# Computed minimum optical phonon frequency, Young's modulus and bulk modulus for crystals of space group P2/m

With PET-OMat-S in UPET 0.3.1, the minimum optical phonon frequency, Young's modulus and bulk modulus were calculated for 9 crystals of space group P2/m. The table collects the results.

<table>
<tr><th>crystal</th><th>min. optical phonon at Γ (cm⁻¹)</th><th>Young's modulus (GPa)</th><th>bulk modulus (GPa)</th></tr>
<tr><td>Al7Co</td><td>-46.2</td><td>67.8</td><td>91.7</td></tr>
<tr><td>CoPt2RuSi8</td><td>67.2</td><td>96.0</td><td>149.4</td></tr>
<tr><td>MnFe2Pt3</td><td>57.6</td><td>205.1</td><td>178.2</td></tr>
<tr><td>FeCo2Ni</td><td>129.5</td><td>215.3</td><td>163.1</td></tr>
<tr><td>HfNb7N8</td><td>-168.7</td><td>255.8</td><td>278.2</td></tr>
<tr><td>TaNbC</td><td>124.6</td><td>259.3</td><td>221.5</td></tr>
<tr><td>HfTiNbVN4</td><td>-165.6</td><td>343.4</td><td>256.9</td></tr>
<tr><td>HfTi2CrN4</td><td>55.0</td><td>348.1</td><td>251.9</td></tr>
<tr><td>CrRuB8</td><td>212.7</td><td>446.4</td><td>262.1</td></tr>
</table>

The highest minimum optical phonon frequency in the table belongs to CrRuB8, at 212.7 cm⁻¹, and the lowest to HfNb7N8, at -168.7 cm⁻¹. As far as this table goes, minimum optical phonon frequency does not follow bulk modulus in any clear way. In the phonon table, negative frequencies stand for imaginary ones. An imaginary frequency means the structure is not stable in this form.